**Crystals that contain bismuth, volume per atom and formation energy from calculation**

For 10 crystals that contain bismuth, volume per atom and formation energy were computed at the AM05 level using SIESTA and are summarized in the table.

| crystal | structure | volume per atom (Å³) | formation energy (eV/atom) |
|---|---|---|---|
| AlFeBi2O6 | C2/m | 11.02 | -1.5940 |
| CoBiO3 | P4mm | 11.27 | -1.0129 |
| MgBi2O6 | C2/m | 14.18 | -0.9590 |
| Cu3Ag3Bi2 | Pmm2 | 18.25 | 0.1922 |
| Li2AuBi | F-43m | 19.13 | -0.4127 |
| SnBi2Te2S2 | I-4m2 | 29.30 | -0.1514 |
| Sr2Hf2Pb2Bi | Cc | 29.55 | -0.2774 |
| CaBi2 | Cmcm | 30.54 | -0.5998 |
| GeBi3 | Cm | 31.33 | 0.1105 |
| BiSb | wurtzite | 41.41 | 0.1429 |

The volume per atom of BiSb, 41.41 Å³, is the maximum of the set. The minimum, 11.02 Å³, belongs to AlFeBi2O6. The data show a general trend of volume per atom rising with formation energy. For Cu3Ag3Bi2 and CaBi2 the trend does not hold: Cu3Ag3Bi2 has the higher formation energy (0.1922 eV/atom, -0.5998 eV/atom for CaBi2), and its volume per atom of 18.25 Å³ is smaller than the 30.54 Å³ of CaBi2. Whether each of these crystals can be made is not addressed by calculations of this kind, and some exist only in computation.